The table lists the maximum atomic spin moment and mean nearest-neighbour distance of 9 crystals that contain iron, calculated with PBEsol in SIESTA.

| crystal | structure | max. spin moment of an atom (μB) | mean nearest-neighbour distance (Å) |
|---|---|---|---|
| AlFe2Mo | Heusler | 0.5 | 2.51 |
| FeP | Pnma | 0.6 | 2.21 |
| Fe2Ni9Pt | P4/mmm | 2.8 | 2.46 |
| Fe2Ni | antifluorite | 2.8 | 2.33 |
| Fe2PdPt | C2/m | 2.9 | 2.65 |
| FeNiPdPt | Pmmm | 3.1 | 2.62 |
| Ti4FeCoO8 | F-43m | 3.4 | 1.97 |
| MnFeNiPd | P4mm | 3.6 | 2.52 |
| FeF2 | P4_2/mnm | 3.7 | 2.03 |

At 2.65 Å, the mean nearest-neighbour distance of Fe2PdPt is the largest in the table. That of Ti4FeCoO8, at 1.97 Å, is the smallest. The maximum atomic spin moment and the mean nearest-neighbour distance vary here without a clear connection.